# Elastic constant C12, minimum optical phonon frequency and shear modulus of crystals of space group R3

The table lists elastic constant C12, minimum optical phonon frequency and shear modulus for 11 crystals of space group R3, calculated with PBE in VASP. Unlike the other values, the mean atomic mass is not computed. It is derived from the formula.

```json
[
  {"crystal": "AlGa3O6", "C12 (GPa)": 158, "mean atomic mass (u)": 33.21, "min. optical phonon at Γ (cm⁻¹)": 156.3, "shear modulus (GPa)": 97.82},
  {"crystal": "Ti2GaCuO6", "C12 (GPa)": 155, "mean atomic mass (u)": 32.50, "min. optical phonon at Γ (cm⁻¹)": 61.6, "shear modulus (GPa)": 57.98},
  {"crystal": "Ru4Si3Ge", "C12 (GPa)": 136, "mean atomic mass (u)": 70.15, "min. optical phonon at Γ (cm⁻¹)": 144.9, "shear modulus (GPa)": 95.22},
  {"crystal": "NaLiTa2O6", "C12 (GPa)": 41, "mean atomic mass (u)": 48.78, "min. optical phonon at Γ (cm⁻¹)": 121.1, "shear modulus (GPa)": 71.64},
  {"crystal": "Mg2ZrGeO6", "C12 (GPa)": 127, "mean atomic mass (u)": 30.85, "min. optical phonon at Γ (cm⁻¹)": 196.7, "shear modulus (GPa)": 74.85},
  {"crystal": "ScGa3O6", "C12 (GPa)": 156, "mean atomic mass (u)": 35.01, "min. optical phonon at Γ (cm⁻¹)": 151.6, "shear modulus (GPa)": 78.23},
  {"crystal": "Fe3RuSi4", "C12 (GPa)": 131, "mean atomic mass (u)": 47.62, "min. optical phonon at Γ (cm⁻¹)": 185.4, "shear modulus (GPa)": 125.55},
  {"crystal": "TaNbAg2O6", "C12 (GPa)": 113, "mean atomic mass (u)": 58.56, "min. optical phonon at Γ (cm⁻¹)": 63.5, "shear modulus (GPa)": 35.55},
  {"crystal": "Al3GaO6", "C12 (GPa)": 153, "mean atomic mass (u)": 24.67, "min. optical phonon at Γ (cm⁻¹)": 204.1, "shear modulus (GPa)": 127.74},
  {"crystal": "Ru4SiGe3", "C12 (GPa)": 124, "mean atomic mass (u)": 81.28, "min. optical phonon at Γ (cm⁻¹)": 124.0, "shear modulus (GPa)": 85.42},
  {"crystal": "Li2HfWO6", "C12 (GPa)": 48, "mean atomic mass (u)": 47.22, "min. optical phonon at Γ (cm⁻¹)": 139.5, "shear modulus (GPa)": 82.80}
]
```

Of the crystals listed, Al3GaO6 has the highest shear modulus and TaNbAg2O6 the lowest. Shear modulus and minimum optical phonon frequency tend to rise together: where shear modulus is higher, minimum optical phonon frequency is mostly higher. Against the tendency: shear modulus 95.22 GPa for Ru4Si3Ge and 74.85 GPa for Mg2ZrGeO6, minimum optical phonon frequency 144.9 cm⁻¹ and 196.7 cm⁻¹. The minimum optical phonon frequency of Ru4Si3Ge is thus lower despite its higher shear modulus. The 3 crystals that contain silicon have a mean shear modulus of 102.06 GPa, the others one of 78.33 GPa.